Crystals that contain nickel compared by degree of spin polarisation near the Fermi level and net spin moment per atom

The table below lists the degree of spin polarisation near the Fermi level and net spin moment per atom of 10 crystals that contain nickel, calculated with LAK in VASP 6.6.1. The geometries entering these calculations come from a prior relaxation with PBE.

```
crystal,structure,degree of spin polarisation (%),net moment per atom (μB)
NiPt,P4/mmm,61.8,0.68
AlNi6Ru,P4/mmm,43.2,0.76
MnAlNiAg,P4mm,37.0,0.86
TaFeNiPt,P4mm,38.0,1.03
MnInNiAg,P4mm,17.8,1.03
MnNiP,P-62m,15.6,1.14
FeNi3,Cu3Au type,50.6,1.37
CrFeNiPt,P4mm,2.4,1.63
FeNi,P4/mmm,59.0,1.79
Fe2CoNi,P3m1,66.9,2.04
```

- Within this set of crystals, the net spin moment per atom and the degree of spin polarisation near the Fermi level vary without any clear connection between them.
- The degree of spin polarisation near the Fermi level is highest for Fe2CoNi, where it reaches 66.9 %, and lowest for CrFeNiPt, where it comes to 2.4 %.
- If we separate out the 3 crystals that contain manganese, their mean degree of spin polarisation near the Fermi level comes to 23.5 %, compared with 46.0 % for the others.